**Calculated bulk modulus, mean nearest-neighbour distance and Debye temperature, crystals of space group P-43m**

Below are 8 crystals of space group P-43m with their bulk modulus, mean nearest-neighbour distance and Debye temperature. All values are calculated: PBEsol, run in Quantum ESPRESSO 7.5.

<table>
<tr><th>crystal</th><th>bulk modulus (GPa)</th><th>mean nearest-neighbour distance (Å)</th><th>elastic Debye temperature (K)</th></tr>
<tr><td>Hg4TeS3</td><td>54.1</td><td>2.60</td><td>146</td></tr>
<tr><td>NbAg3S4</td><td>29.9</td><td>2.40</td><td>206</td></tr>
<tr><td>Ga4SbAs3</td><td>64.1</td><td>2.49</td><td>306</td></tr>
<tr><td>Ga4SbN3</td><td>119.9</td><td>2.10</td><td>352</td></tr>
<tr><td>Ga4SbP3</td><td>74.5</td><td>2.41</td><td>368</td></tr>
<tr><td>Ga3InN4</td><td>174.1</td><td>1.98</td><td>530</td></tr>
<tr><td>InB3N4</td><td>277.6</td><td>1.70</td><td>885</td></tr>
<tr><td>GaB3N4</td><td>315.7</td><td>1.65</td><td>1228</td></tr>
</table>

Crystals with a higher bulk modulus mostly have a higher Debye temperature too. Compare Hg4TeS3 and NbAg3S4. The bulk modulus of Hg4TeS3 is higher (54.1 GPa against 29.9 GPa), but its Debye temperature, 146 K, is lower than that of NbAg3S4, 206 K. The Debye temperature is highest for GaB3N4, with 1228 K, and lowest for Hg4TeS3, with 146 K. I split the table: 4 crystals contain nitrogen, with a mean Debye temperature of 749 K. The rest have a mean of 256 K. In the series Ga4SbN3 352 K, Ga4SbP3 368 K, Ga4SbAs3 306 K, one element steps down its group, but the Debye temperature does not move in one direction.